**Outward shift of the neighbours, maximum shift of a host atom and defect formation energy across a set of point defects in crystals that contain selenium**

CP2K 2026.2 was used with LDA to calculate outward shift of the neighbours, maximum shift of a host atom and defect formation energy. The calculations cover 9 point defects in crystals that contain selenium. The table below gives the results.

| crystal | crystal structure | defect | mean outward shift of neighbours (Å) | max. shift of a host atom (Å) | defect formation energy (eV) |
|---|---|---|---|---|---|
| GaInSe2 | P-6m2 | In vacancy, cell of 31 atoms | -0.8 | 1.33 | 2.576 |
| GaIn3Se3S | P3m1 | Se vacancy (site 1 of 3), cell of 31 atoms | -0.3 | 0.28 | 2.080 |
| Cd4Te2SeS | Pmm2 | Se-on-Te antisite, cell of 32 atoms | -0.1 | 0.14 | -0.361 |
| SnBiSbSe4 | R3m | Sn-on-Bi antisite, cell of 28 atoms | 0.0 | 0.11 | -0.013 |
| MoTeSe | P-6m2 | Mo vacancy (next to 6 Te), cell of 23 atoms | -0.1 | 0.10 | 2.716 |
| InSe | P6_3/mmc | In-on-Se antisite, cell of 32 atoms | -0.1 | 0.09 | 3.518 |
| Bi2Sb2Te5Se | Pm | Bi-on-Sb antisite (next to 1 Se and 5 Te), cell of 30 atoms | 0.0 | 0.08 | -0.196 |
| Mo4Te2Se5S | Pm | S-on-Te antisite (site 1 of 2), cell of 24 atoms | -0.1 | 0.06 | -1.611 |
| TiMoSe4 | P-6m2 | Mo vacancy, cell of 23 atoms | 0.0 | 0.03 | 5.304 |

The maximum shift of a host atom is largest for the In vacancy in GaInSe2 (1.33 Å) and smallest for the Mo vacancy in TiMoSe4 (0.03 Å). Sorting by outward shift of the neighbours gives a rough picture of the maximum shift of a host atom. Crystals with a larger outward shift of the neighbours mostly have a smaller maximum shift of a host atom. The tendency does not hold for every pair. For the Sn-on-Bi antisite in SnBiSbSe4, the outward shift of the neighbours is larger than for the S-on-Te antisite in Mo4Te2Se5S (0.0 Å and -0.1 Å), but the maximum shift of a host atom is larger (0.11 Å and 0.06 Å). Each defect is neutral. Its energy is computed for exchange of atoms with the pure elements.